Crystals with the rock-salt structure and their calculated Debye temperature, entropy at 298 K and lattice parameter a

For 14 crystals with the rock-salt structure, the Debye temperature, entropy at 298 K and lattice parameter a listed here were obtained from calculations with PBEsol, carried out in VASP 6.6.1.

| crystal | elastic Debye temperature (K) | entropy at 298 K (J/(K·mol of atoms)) | a (Å) |
|---|---|---|---|
| YN | 628.95 | 21 | 4.855 |
| ScP | 552.05 | 23 | 5.254 |
| CdO | 348.47 | 29 | 4.707 |
| ScAs | 414.64 | 30 | 5.417 |
| MgSe | 391.98 | 33 | 5.447 |
| CaSe | 334.75 | 35 | 5.876 |
| NaCl | 313.93 | 36 | 5.595 |
| BaO | 299.52 | 37 | 5.533 |
| SrSe | 267.09 | 41 | 6.204 |
| PbS | 228.86 | 45 | 5.903 |
| BaSe | 213.43 | 46 | 6.579 |
| KBr | 172.46 | 48 | 6.556 |
| PbSe | 206.54 | 50 | 6.104 |
| CsBr | 113.20 | 58 | 7.200 |

The Debye temperature generally decreases as the entropy at 298 K increases. Where the entropy at 298 K is higher, the Debye temperature is for the most part lower. The tendency does not hold for ScAs and CdO. With an entropy at 298 K of 30 J/(K·mol of atoms), ScAs lies above CdO at 29 J/(K·mol of atoms), yet the Debye temperature of ScAs is higher, with 414.64 K against 348.47 K. Down one group of the periodic table, with all other elements unchanged, the Debye temperature falls steadily: MgSe 391.98 K, CaSe 334.75 K, SrSe 267.09 K, BaSe 213.43 K. The values of Debye temperature lie between 113.20 K, found for CsBr, and 628.95 K, found for YN.